Below are band gap, density and mean nearest-neighbour distance of 8 crystals that contain sulfur. None of the values is measured. They were computed in VASP with SCAN. Unlike the other columns, the mean atomic mass is taken from the formula.

\begin{tabular}{lrrrrr}
\hline
crystal & structure & mean atomic mass (u) & band gap (eV) & density (g/cm³) & mean nearest-neighbour distance (Å) \\
\hline
InS & rock salt & 73 & 0.000 & 5.5 & 2.812 \\
NbS & NiAs type & 62 & 0.000 & 6.6 & 2.532 \\
TaS & NiAs type & 107 & 0.000 & 11.7 & 2.505 \\
Zn2TeS & P3m1 & 73 & 0.661 & 5.1 & 2.411 \\
Cd5HgS6 & Pm & 80 & 1.062 & 5.2 & 2.536 \\
Cd4SeS3 & P-43m & 78 & 1.306 & 5.0 & 2.554 \\
Ca2Mg4Se3S3 & P2/m & 43 & 3.083 & 3.4 & 2.709 \\
KLiS & P4/nmm & 26 & 3.752 & 2.0 & 2.742 \\
\hline
\end{tabular}

The band gap and the density tend to move in opposite directions. Crystals with a larger band gap mostly have a lower density. The trend fails for Cd5HgS6 and Zn2TeS. By band gap, Cd5HgS6 is ahead: 1.062 eV against 0.661 eV. By density, the result is higher for Cd5HgS6: 5.2 g/cm³ against 5.1 g/cm³.